**Sheets that contain molybdenum and their mean nearest-neighbour distance, layer spacing, ionisation energy and electron affinity**

The table lists the mean nearest-neighbour distance, layer spacing, ionisation energy and electron affinity of 8 sheets that contain molybdenum. All values were calculated with r2SCAN+D3(BJ) in VASP.

| crystal | form | mean nearest-neighbour distance (Å) | layer spacing (Å) | ionisation energy (eV) | electron affinity (eV) |
|---|---|---|---|---|---|
| MoS2 | 5 layers | 2.40 | 6.183 | 5.459 | 4.350 |
| MoSeS | 4 layers | 2.44 | 6.372 | 5.299 | 4.167 |
| Mo2Se3S | 2 layers | 2.46 | 6.402 | 5.094 | 3.934 |
| WMoSe2S2 | 3 layers | 2.44 | 6.425 | 5.266 | 4.124 |
| MoSe2 | 3 layers | 2.53 | 6.462 | 5.227 | 4.057 |
| WMoSe4 | 3 layers | 2.53 | 6.533 | 5.152 | 3.954 |
| Mo2TeS3 | 2 layers | 2.45 | 6.564 | 5.282 | 4.055 |
| MoTeSe | 4 layers | 2.60 | 6.755 | 5.102 | 4.473 |

As a rule, a larger mean nearest-neighbour distance goes with a lower ionisation energy in this table. Not every pair follows the trend. For MoSe2, the mean nearest-neighbour distance is 2.53 Å and the ionisation energy is 5.227 eV. For Mo2Se3S, they are 2.46 Å and 5.094 eV. So MoSe2 has the larger mean nearest-neighbour distance but the higher ionisation energy. The largest mean nearest-neighbour distance in the table belongs to MoTeSe, at 2.60 Å. The smallest belongs to MoS2, at 2.40 Å.